# Calculated maximum shift of a host atom, gap between filled and empty levels and outward shift of the neighbours of point defects in crystals that contain selenium

Below are 8 point defects in crystals that contain selenium with their maximum shift of a host atom, gap between filled and empty levels and outward shift of the neighbours. The values come from LDA calculations run in CP2K.

| crystal | crystal structure | defect | max. shift of a host atom (Å) | gap between filled and empty levels (eV) | mean outward shift of neighbours (Å) |
|---|---|---|---|---|---|
| Pb2TeSe | R-3m | Te-on-Se antisite, cell of 28 atoms | 0.111 | 0.29 | 0.1 |
| GeSb2Te2Se2 | R3m | Se-on-Sb antisite (next to 3 Sb and 3 Se), cell of 28 atoms | 0.139 | 0.00 | 0.0 |
| Zn2HgTe2Se | Cm | Se-on-Hg antisite, +4.5% biaxial strain in the (10-10) plane, cell of 24 atoms | 0.264 | 0.07 | 0.0 |
| GeSn2Te2Se | P3m1 | Sn-on-Se antisite, cell of 24 atoms | 0.097 | 0.00 | 0.0 |
| BiSbTe2Se | Cm | Bi vacancy (next to 1 Se and 5 Te), cell of 29 atoms | 0.429 | 0.00 | 0.0 |
| SnSeS | R3m | Se-on-Sn antisite (site 2 of 2), cell of 24 atoms | 0.051 | 0.33 | 0.0 |
| Ge3TeSeS | Cm | S-on-Se antisite, cell of 24 atoms | 0.086 | 0.33 | 0.0 |
| Pb4TeSeS2 | C2/m | S-on-Se antisite, cell of 32 atoms | 0.065 | 0.19 | −0.1 |

Splitting the table helps here. The 3 crystals that contain sulfur have a mean gap between filled and empty levels of 0.28 eV, the others one of 0.07 eV. Where the gap between filled and empty levels is larger, the maximum shift of a host atom is mostly smaller. Not every crystal fits. The Se-on-Hg antisite in Zn2HgTe2Se has the larger gap between filled and empty levels (0.07 eV, against 0.00 eV for the Sn-on-Se antisite in GeSn2Te2Se) but the larger maximum shift of a host atom (0.264 Å, against 0.097 Å).